Ionisation energy, electron affinity and minimum direct gap of films with (11-20) faces

Given below: ionisation energy, electron affinity and minimum direct gap of 13 films with (11-20) faces. All values were calculated with PBE, using SIESTA. Structural relaxation was done separately, with PBEsol.

```
crystal            crystal structure              film  ionisation energy (eV)  electron affinity (eV)  minimum direct gap (eV)
AlGaO3(11-20)                    R-3             9.8 Å                   6.996                    4.68                     2.31
AlH3(11-20)                     R-3c            11.0 Å                   6.507                    4.49                     2.40
MgGaInO4(11-20)                  R3m             8.4 Å                   5.834                    4.00                     1.84
MgCd3Te2S2(11-20)                R3m             8.7 Å                   5.566                    3.80                     1.76
Al2GaP2N(11-20)                 P3m1             7.3 Å                   5.490                    4.03                     1.46
ZnSiN2(11-20)                    R3m             9.2 Å                   5.339                    4.10                     1.24
Cd3HgTe3Se(11-20)                R3m             9.1 Å                   5.188                    3.78                     1.41
In2AsP(11-20)                    R3m             4.2 Å                   5.162                    3.42                     1.98
In3Sb2As(11-20)                 P3m1             6.8 Å                   4.573                    4.28                     0.59
Si2GeSn(11-20)                   R3m  10.2 Å, H-capped                   4.414                    3.42                     1.00
BiSb(11-20)                      R3m             8.9 Å                   4.217                    4.05                     0.37
ScAlInN3(11-20)                 P3m1             7.8 Å                   3.843                    3.47                     0.37
YScAlN3(11-20)                  P3m1             4.8 Å                   3.155                    2.54                     0.63
```

Minimum direct gap and ionisation energy mostly rise together: a larger minimum direct gap usually means a higher ionisation energy. This does not hold for In2AsP(11-20) and Al2GaP2N(11-20). The minimum direct gap of In2AsP(11-20), 1.98 eV, exceeds the 1.46 eV of Al2GaP2N(11-20), but the ionisation energy of In2AsP(11-20) is lower: 5.162 eV against 5.490 eV. The 3 crystals that contain gallium have a mean minimum direct gap of 1.87 eV, the others one of 1.18 eV.